The following table gives calculated values of mean nearest-neighbour distance and band gap for 11 crystals of space group P1. The calculations were carried out in VASP at the PBEsol level. The mean atomic mass is included for comparison. It follows from the formula and is not an outcome of the calculations.

```
crystal,mean atomic mass (u),mean nearest-neighbour distance (Å),band gap (eV)
PdPt3Te7Se,138.7,2.6645,0.0
Sn6Te3SeS4,93.0,2.7537,0.0
Ga12BiSb2As3P6,70.8,2.4047,0.0
GaIn3S6,60.7,2.3439,1.1
YSc2InN4,43.7,2.2510,0.7
ZnAl6In3,57.2,2.7461,0.0
SiGeSnO6,35.0,1.7058,2.9
ZnAg2HgAs2S6,68.7,2.3389,1.4
Mg3Zn2CdO6,34.3,1.9850,1.6
ZrHf2Si3N8,46.0,1.8050,2.6
La9Pd2Pt4,149.6,2.9623,0.0
```

On the whole, the mean nearest-neighbour distance is smaller where the band gap is larger, even if not every pair of crystals follows this pattern. One pair that departs from this trend is GaIn3S6 and YSc2InN4. Although the band gap of GaIn3S6 is larger (1.1 eV compared with 0.7 eV), its mean nearest-neighbour distance of 2.3439 Å is larger than the 2.2510 Å found for YSc2InN4. Band gaps calculated with PBEsol are usually smaller than measured ones.